Table of defect formation energy and density of states near the Fermi level for point defects in crystals that contain magnesium

For 16 point defects in crystals that contain magnesium I ran LDA calculations in VASP. The table shows the resulting defect formation energy and density of states near the Fermi level.

| crystal | crystal structure | defect | defect formation energy (eV) | DOS within 0.4 eV of the Fermi level (states/eV per atom) |
|---|---|---|---|---|
| Mg3Hf3Tl2 | Amm2 | Tl vacancy (site 1 of 2), cell of 31 atoms | 2.607 | 0.70 |
| MgSc4Al2Cd | R-3m | Sc-on-Al antisite, cell of 32 atoms | 2.045 | 0.92 |
| MgGePb2N4 | I-4 | Pb vacancy (site 1 of 2), cell of 31 atoms | 1.994 | 0.21 |
| SrMg2 | P6_3/mmc | Mg vacancy (site 1 of 2), cell of 35 atoms | 0.943 | 0.72 |
| MgCuO2 | I4_1/amd | Cu vacancy, cell of 31 atoms | 0.880 | 0.36 |
| Li4Mg3Cd | R-3m | Li vacancy (next to 1 Cd, 6 Li and 7 Mg), cell of 31 atoms | 0.859 | 0.38 |
| MgAl2 | P-3m1 | Mg vacancy, cell of 26 atoms | 0.856 | 0.39 |
| LiMg2Ga | Heusler | Li-on-Ga antisite, cell of 32 atoms | 0.556 | 0.23 |
| MgB2 | P6/mmm | H interstitial, cell of 25 atoms | 0.448 | 0.20 |
| Mg17Al6Tl6 | C2 | Tl vacancy (next to 1 Al, 9 Mg and 2 Tl), cell of 28 atoms | 0.355 | 0.37 |
| Mg4P2Se | P4/mmm | P vacancy, cell of 27 atoms | 0.314 | 0.24 |
| Mg2Sn | P-62m | Mg vacancy (next to 6 Mg and 6 Sn), cell of 35 atoms | 0.294 | 0.44 |
| Mg2PtSi | P6_3/mmc | Pt-on-Si antisite, cell of 32 atoms | 0.029 | 0.21 |
| Mg2Cu3Ag | R-3m | Cu-on-Ag antisite, cell of 24 atoms | -0.071 | 0.37 |
| SrMg4Ti | P-6m2 | Mg-on-Ti antisite, cell of 36 atoms | -0.861 | 0.94 |
| MgAg | R-3m | O interstitial, cell of 33 atoms | -3.357 | 0.30 |

I get the highest density of states near the Fermi level for the Mg-on-Ti antisite in SrMg4Ti, 0.94 states/eV per atom, and the lowest density of states near the Fermi level for the H interstitial in MgB2, 0.20 states/eV per atom. The density of states near the Fermi level tells you little about the defect formation energy in this table. I don't see a consistent pattern. Each defect is neutral, and its energy assumes atoms are exchanged with the pure elements.